Table of refractive index at 589 nm and extinction coefficient at 193 nm for crystals that contain aluminium

The table lists the refractive index at 589 nm and extinction coefficient at 193 nm of 7 crystals that contain aluminium. All values were calculated with r2SCAN (shifted to the PBE0 gap) in VASP.

```
crystal    structure  refractive index at 589 nm  extinction coefficient at 193 nm
AlN         wurtzite                        1.96                              0.02
AlAs        wurtzite                        2.87                              3.26
Al6AsN5         P31m                        2.23                              1.14
Al6As5N         P31m                        2.89                              2.91
Al2AsN            Cm                        2.71                              2.26
AlCuS2           R3m                        2.46                              0.97
LaScAl2O6      P-3m1                        1.87                              0.21
```

In most cases, a higher refractive index at 589 nm comes with a higher extinction coefficient at 193 nm. An exception is AlN. Its refractive index at 589 nm of 1.96 is higher than the 1.87 of LaScAl2O6. Its extinction coefficient at 193 nm of 0.02 is lower than the 0.21 of LaScAl2O6.